Minimum direct gaps across crystals that contain zinc

For 10 crystals that contain zinc, the minimum direct gaps were calculated with LDA. The calculations were run in FLEUR, and the results are collected in the table below. Each crystal structure had first been relaxed using PBE+D3(BJ). The column of mean atomic masses is derived from the formula, not from the calculations.

```
crystal             minimum direct gap (eV)  mean atomic mass (u)
ZnHg2Te3 (C2)                         0.657                 141.6
ZnSnO2 (P4mm)                         1.786                  54.0
ZnCl2 (I-42d)                         3.651                  45.4
Mg2ZnCl6 (C2/m)                       4.464                  36.3
ZnSe (zinc blende)                    1.051                  72.2
ZnCl2 (Pna2_1)                        3.657                  45.4
ZnHg2Se3 (C2)                         0.756                 117.2
Zn2AsI (R3m)                          0.190                  83.1
ZnSn3O4 (P4mm)                        1.623                  60.7
MgZnBrN (R3m)                         1.232                  45.9
```

The minimum direct gap ranges from 0.190 eV for Zn2AsI to 4.464 eV for Mg2ZnCl6. A higher mean atomic mass usually goes together with a smaller minimum direct gap in this table. The tendency does not hold for ZnHg2Te3 and Zn2AsI: ZnHg2Te3 has the higher mean atomic mass, 141.6 u against 83.1 u, but a larger minimum direct gap, 0.657 eV against 0.190 eV. Among the 3 entries that contain chlorine, the mean minimum direct gap is 3.924 eV. Among the other entries, it is 1.042 eV. The mean atomic mass hardly separates ZnCl2 (I-42d) (45.4 u) from MgZnBrN (45.9 u). The minimum direct gap does, with 3.651 eV against 1.232 eV.